## Work function, mean nearest-neighbour distance and density of states near the Fermi level for a set of sheets that contain niobium

Here we give the work function, mean nearest-neighbour distance and density of states near the Fermi level of 11 sheets that contain niobium. The values come from rev-vdW-DF2 calculations in CP2K.

| crystal | form | work function (eV) | mean nearest-neighbour distance (Å) | DOS within 0.2 eV of the Fermi level (states/eV per atom) |
|---|---|---|---|---|
| NbSe2 | parallel, Se over Se | 5.8 | 2.62 | 0.921 |
| NbS2 | 3 layers | 6.3 | 2.49 | 0.884 |
| NbWTe3S | single layer | 5.1 | 2.62 | 0.802 |
| NbO2 | single layer | 7.7 | 2.09 | 0.734 |
| TaNbSe2S2 | single layer | 5.9 | 2.51 | 0.709 |
| NbWTe4 | single layer | 5.1 | 2.77 | 0.703 |
| Nb3MoS8 | single layer | 6.2 | 2.46 | 0.545 |
| NbWS4 | single layer | 6.1 | 2.43 | 0.463 |
| NbMoTe4 | single layer | 5.0 | 2.80 | 0.427 |
| Nb2PdSe6 | single layer | 5.3 | 2.55 | 0.211 |
| Nb2PdS6 | single layer | 5.8 | 2.42 | 0.166 |

Of all crystals here, NbMoTe4 has the largest mean nearest-neighbour distance. Its value is 2.80 Å. The smallest mean nearest-neighbour distance belongs to NbO2, with 2.09 Å. The mean nearest-neighbour distance and the work function tend to move in opposite ways. A larger mean nearest-neighbour distance usually comes with a smaller work function. Nb2PdS6 and NbS2 are a counterexample. With 2.49 Å against 2.42 Å, NbS2 has the larger mean nearest-neighbour distance. But its work function is larger: 6.3 eV, against 5.8 eV for Nb2PdS6.